This table gives calculated values of the ionisation energy, band gap and electron affinity for 9 films that contain oxygen. The calculations used vdW-DF-C09 and were carried out in SIESTA. Structural relaxation preceded these calculations and was performed with PBEsol.

| crystal | crystal structure | film | ionisation energy (eV) | band gap (eV) | electron affinity (eV) |
|---|---|---|---|---|---|
| Li3Al2GaO6(010) | C2/m | 12.8 Å | 6.1 | 3.481 | 2.6 |
| LiIO3(10-10) | P6_3 | 18.7 Å | 6.3 | 3.331 | 3.0 |
| SiGeO4(001) | P2_1 | 7.0 Å | 8.0 | 3.057 | 4.9 |
| YNbO4(100) | P2_1 | 5.1 Å | 6.7 | 2.680 | 4.0 |
| MgZn3O4(11-20) | P3m1 | 4.9 Å | 5.9 | 2.068 | 3.8 |
| Mg2Si2SeO5(100) | – | 12 Å, Se at the surface | 4.2 | 0.835 | 3.3 |
| Ta2O5(010) | Pmmn | 13.0 Å | 5.4 | 0.817 | 4.6 |
| Mg3ZnO4(11-20) | R-3m | 4.5 Å | 4.0 | 0.648 | 3.4 |
| Cu2O(111) | Pn-3m | 9.8 Å | 5.0 | 0.597 | 4.4 |

Among the crystals in the table, SiGeO4(001) has the highest ionisation energy, at 8.0 eV, and Mg3ZnO4(11-20) has the lowest ionisation energy, at 4.0 eV. Crystals with a larger band gap generally have a higher ionisation energy as well, although the relation is not strict. Li3Al2GaO6(010) and SiGeO4(001) do not follow the tendency. The band gap is 3.481 eV for Li3Al2GaO6(010) and 3.057 eV for SiGeO4(001), so larger for Li3Al2GaO6(010), while the ionisation energy of Li3Al2GaO6(010) (6.1 eV) is lower than that of SiGeO4(001) (8.0 eV). Taken as a group, the 3 crystals that contain magnesium reach a mean ionisation energy of 4.7 eV. The mean for the rest of the table is 6.2 eV.